## Calculated density of states near the Fermi level, volume per atom, degree of spin polarisation near the Fermi level and maximum atomic spin moment of crystals of space group P3m1 that contain selenium

The table lists the density of states near the Fermi level, volume per atom, degree of spin polarisation near the Fermi level and maximum atomic spin moment of 11 crystals of space group P3m1 that contain selenium, calculated with PBEsol in VASP.

```
crystal     DOS within 0.2 eV of the Fermi level (states/eV per atom)  volume per atom (Å³)  degree of spin polarisation (%)  max. spin moment of an atom (μB)
ZnCrSe2                                                          0.39                22.813                            100.0                             3.565
Cr2SeS                                                           0.59                21.550                             94.4                             3.616
FePb2TeSe2                                                       0.91                25.418                             63.0                             3.141
FeGe2Te2Se                                                       0.95                22.042                             61.2                             2.848
Mn2PdSe2S                                                        0.35                17.076                             55.2                             3.872
Cr3PtTe3Se                                                       0.60                20.093                             42.1                             3.256
MnHgSeS                                                          0.08                24.949                             36.7                             4.250
MnHgTeSe                                                         0.20                29.097                             29.8                             4.276
MnBiSeS                                                          0.73                20.206                             23.9                             2.869
Mn2FeSe2S                                                        0.63                15.749                              5.2                             3.814
Mn2CuSe2S                                                        0.43                16.488                              5.0                             3.954
```

Density of states near the Fermi level ranges from 0.08 states/eV per atom for MnHgSeS to 0.95 states/eV per atom for FeGe2Te2Se. On the whole, as maximum atomic spin moment rises, density of states near the Fermi level falls, with some departures. Mn2FeSe2S goes against this: its maximum atomic spin moment is larger than that of ZnCrSe2 (3.814 μB against 3.565 μB), yet its density of states near the Fermi level is higher (0.63 states/eV per atom against 0.39 states/eV per atom). Averaged over the 3 crystals that contain iron, the density of states near the Fermi level is 0.83 states/eV per atom. For the remaining crystals it is 0.42 states/eV per atom.